For 11 crystals that contain phosphorus, the volume per atom and density were calculated with MACE-MPA-0, using MACE 0.3.16. The results are gathered in the table below. The mean atomic mass in the table is not a result of the calculations. It follows directly from the formula.

| crystal | volume per atom (Å³) | mean atomic mass (u) | density (g/cm³) |
|---|---|---|---|
| LiPO3 (R-3c) | 11.213 | 17.2 | 2.54 |
| Al2GaAsP2 (P3m1) | 21.623 | 43.4 | 3.33 |
| Al4As2PN (Pmm2) | 18.786 | 37.8 | 3.35 |
| Al3SbPN (P3m1) | 19.233 | 41.3 | 3.56 |
| Mg4SnPbP4 (I-42m) | 21.788 | 54.7 | 4.17 |
| Ga5SbP4 (R3m) | 22.453 | 59.4 | 4.40 |
| Ga3AsP2 (Cc) | 21.741 | 57.7 | 4.41 |
| Al2InAuP4 (Pmm2) | 22.216 | 61.2 | 4.57 |
| Ga2SbP (Pm) | 24.975 | 73.0 | 4.86 |
| Cd2PI (P3m1) | 32.654 | 95.7 | 4.87 |
| MoP (I4_1md) | 13.819 | 63.5 | 7.63 |

The volume per atom of Cd2PI, 32.654 Å³, is the largest in the table, while that of LiPO3, 11.213 Å³, is the smallest. Crystals with a higher mean atomic mass tend to have a larger volume per atom as well. The tendency is not without exceptions. Compare MoP with Mg4SnPbP4: the mean atomic mass of MoP, 63.5 u, is higher than the 54.7 u of Mg4SnPbP4, and yet the volume per atom of MoP, 13.819 Å³, is smaller than that of Mg4SnPbP4, 21.788 Å³.